# Table of band gap and mean nearest-neighbour distance for sheets that contain selenium

Each of the 14 sheets that contain selenium in this table comes with its band gap and mean nearest-neighbour distance, as calculated with PBEsol in the unnamed code.

```
crystal,band gap (eV),mean nearest-neighbour distance (Å)
PtSe2,1.392,2.50
Pb2SeS,1.263,2.73
Sc2Sb2TeSe4S,0.875,2.69
Zr2Hf2Te4Se3S,0.000,2.68
GaInSeS,1.913,2.49
Ga3InSe4,1.844,2.47
TiPtTeSeS2,0.000,2.42
ScSbTeSe2,0.592,2.79
LaNdSe6,0.000,2.86
BiSb3Te5Se,0.728,2.95
Zr4Te3SeS4,0.000,2.64
TaRhSe4,0.000,2.49
W2MoTe3Se3,1.416,2.59
TiTeSe,0.000,2.61
```

In this set, the mean nearest-neighbour distance does not follow the band gap in any obvious way.